### Computed distance to the site's neighbours, substitution energy and maximum atomic spin moment of lithium-doped crystals

We report the distance to the site's neighbours, substitution energy and maximum atomic spin moment of 9 lithium-doped crystals. All values were obtained from r2SCAN calculations performed with the unnamed plane-wave code.

```
crystal    crystal structure                      defect  mean distance to neighbours (Å)  substitution energy (eV)  max. spin moment of an atom (μB)
MgO2                    Pa-3  Li-doped, cell of 48 atoms                             2.10                      3.60                               0.1
MgSnO3                   R-3  Li-doped, cell of 40 atoms                             2.22                      4.36                               0.1
ZnSiN2                 I-42d  Li-doped, cell of 32 atoms                             2.07                      1.07                               0.1
SiC              zinc blende  Li-doped, cell of 54 atoms                             2.09                      5.40                               0.4
GeO2                  P3_121  Li-doped, cell of 27 atoms                             1.88                      6.77                               0.8
Co                       hcp  Li-doped, cell of 36 atoms                             2.48                      0.90                               1.8
La2MgMnO6                R-3  Li-doped, cell of 40 atoms                             2.04                      3.45                               2.5
Fe                       bcc  Li-doped, cell of 32 atoms                             2.47                      1.02                               2.9
MnPd               CsCl type  Li-doped, cell of 32 atoms                             2.70                      0.93                               4.3
```

Crystals with a larger distance to the site's neighbours tend to have a lower substitution energy. This tendency is not without exceptions. Although Li-doped MgSnO3 has the larger distance to the site's neighbours (2.22 Å against 2.07 Å for Li-doped ZnSiN2), its substitution energy of 4.36 eV is higher than that of Li-doped ZnSiN2, 1.07 eV. Averaged over the 4 crystals that contain oxygen, the distance to the site's neighbours is 2.06 Å. The other crystals average 2.36 Å. Of all entries, Li-doped MnPd shows the largest distance to the site's neighbours, 2.70 Å, whereas the distance to the site's neighbours of Li-doped GeO2, 1.88 Å, is the smallest. Only neutral defects are treated, and the energies are referenced to the pure elements as the source and sink of exchanged atoms.